The table below lists the net spin moment per atom, surface energy and mean nearest-neighbour distance of 6 films with (100) faces, as calculated with PBE in VASP 6.6.1.

```
crystal,crystal structure,film,net moment per atom (μB),surface energy (J/m²),mean nearest-neighbour distance (Å)
TiBrCl(100),P4/nmm,6.9 Å,0.667,0.183,2.62
Fe2CoNi3(100),C2,4.1 Å,1.599,1.990,2.40
FeCoNi(100),I4mm,6.2 Å,1.750,2.311,2.40
Ni3Cu(100),I4/mmm,7.1 Å,0.435,2.025,2.45
TaMnSi4(100),C2/m,7.8 Å,0.214,1.487,2.46
MgMn2Ir(100),Ama2,9.0 Å,2.020,1.374,2.65
```

A larger mean nearest-neighbour distance is generally accompanied by a lower surface energy in this table. The tendency does not hold in every case. Compare Ni3Cu(100) and Fe2CoNi3(100): the former has the larger mean nearest-neighbour distance (2.45 Å against 2.40 Å), but its surface energy is higher (2.025 J/m² against 1.990 J/m²).